Here we collect 8 point defects in crystals that contain selenium and their outward shift of the neighbours and gap between filled and empty levels. Every value was calculated with PBEsol, using GPAW.

| crystal | crystal structure | defect | mean outward shift of neighbours (Å) | gap between filled and empty levels (eV) |
|---|---|---|---|---|
| HfSiSe | P4/nmm | Si-on-Se antisite, −1% biaxial strain in the (001) plane, cell of 24 atoms | 0.0 | 0.0 |
| Na6AsPSe8 | P-4 | Na vacancy (site 1 of 4), cell of 31 atoms | -0.1 | 0.0 |
| MnGeP2Se6 | – | Ge-on-P antisite, sheet, cell of 30 atoms | 0.1 | 0.0 |
| Bi2SeO2 | I4/mmm | Bi vacancy, cell of 24 atoms | 0.2 | 0.0 |
| Pb2SeS | R-3m | Se vacancy, cell of 27 atoms | -0.1 | 0.4 |
| GeSnSe4 | I-4 | Ge vacancy, +0.8% biaxial strain in the (001) plane, cell of 29 atoms | -0.6 | 1.1 |
| Zn3CdSe2S2 | Cmm2 | Zn-on-Cd antisite, cell of 32 atoms | -0.1 | 1.2 |
| SnSeS | – | Sn vacancy (next to 4 S and 2 Se), sheet, cell of 26 atoms | 0.3 | 1.3 |

Crystals that contain sulfur (3 of them) have a mean gap between filled and empty levels of 1.0 eV, compared with 0.2 eV for the others. For these crystals, knowing the gap between filled and empty levels tells you little about the outward shift of the neighbours.